### Crystals that contain zinc: density and maximum zone-centre phonon frequency without LO shift

For 9 crystals that contain zinc, the density and maximum zone-centre phonon frequency without LO shift were calculated with SevenNet-0, using SevenNet 0.13.0. The results are given in the following table. Unlike the other columns, the mean atomic mass was not calculated but derived from the formula. Not all of these crystals are known to be obtainable. Such calculations cannot decide this, and some exist only in calculation.

```
crystal,structure,density (g/cm³),"max. phonon at Γ, no LO shift (cm⁻¹)",mean atomic mass (u)
ZnCdTeSe,P3m1,5.37,178,96
Zr6ZnCo,Pm-3,6.92,184,84
ZnHgS2,R-3m,7.11,262,83
La2ZnSi3Ge3,Amm2,5.60,331,72
ZnPd3O4,Pm-3n,7.79,480,56
MgZnCd2S4,Pmmm,4.78,291,55
ZnCdO2,P3m1,5.96,505,52
Zn3GeO4,P3m1,5.19,521,42
Ca3ZnCu2O6,P2/m,4.65,594,34
```

- The highest maximum zone-centre phonon frequency without LO shift in the table is that of Ca3ZnCu2O6, at 594 cm⁻¹, and the lowest is that of ZnCdTeSe, at 178 cm⁻¹.
- As a tendency, the crystals whose maximum zone-centre phonon frequency without LO shift is higher show a lower mean atomic mass.
- Against the tendency, La2ZnSi3Ge3 shows a higher maximum zone-centre phonon frequency without LO shift than MgZnCd2S4 (331 cm⁻¹ against 291 cm⁻¹) together with a higher mean atomic mass (72 u against 55 u).
- Averaged over the 4 crystals that contain oxygen, the maximum zone-centre phonon frequency without LO shift is 525 cm⁻¹, against 249 cm⁻¹ for the remaining crystals.